For 10 point defects in crystals that contain barium, change in volume per atom, gap between filled and empty levels and maximum atomic spin moment were calculated with r2SCAN, using the unnamed code. The table gives the results.

| crystal | crystal structure | defect | change in volume (%) | gap between filled and empty levels (eV) | max. spin moment of an atom (μB) |
|---|---|---|---|---|---|
| BaLa2PdO5 | P4/mbm | Fe-doped, cell of 36 atoms | -0.1 | 1.4 | 3.44 |
| Ba2ZrO4 | I4/mmm | V-doped, cell of 35 atoms | -2.2 | 1.1 | 0.84 |
| BaMoO4 | I4_1/a | Ti-doped, cell of 24 atoms | 0.6 | 0.7 | 0.69 |
| BaAl2Se2S2 | Cccm | As-doped, cell of 28 atoms | 0.8 | 0.6 | 0.39 |
| BaCu2O2 | I4_1/amd | P-doped, cell of 30 atoms | 4.2 | 0.2 | 0.21 |
| BaCu3O4 | Cmmm | 16.7% Li | -1.1 | 0.0 | 0.58 |
| BaTiO3 | R3m | Rb-doped, cell of 45 atoms | 0.0 | 0.0 | 0.04 |
| BaZrO3 | I4/mcm | La-doped, cell of 30 atoms | 3.9 | 0.0 | 0.22 |
| Ba3Nb2O8 | R-3m | Hf-doped, cell of 26 atoms | 1.0 | 0.0 | 0.25 |
| BaNiO2 | Cmcm | 6.25% Al | 0.1 | 0.0 | 0.50 |

Mostly, the gap between filled and empty levels is larger in crystals whose maximum atomic spin moment is larger. BaCu3O4 with 16.7% Li and P-doped BaCu2O2 go against this. BaCu3O4 with 16.7% Li has the larger maximum atomic spin moment (0.58 μB against 0.21 μB), yet its gap between filled and empty levels is smaller: 0.0 eV against 0.2 eV.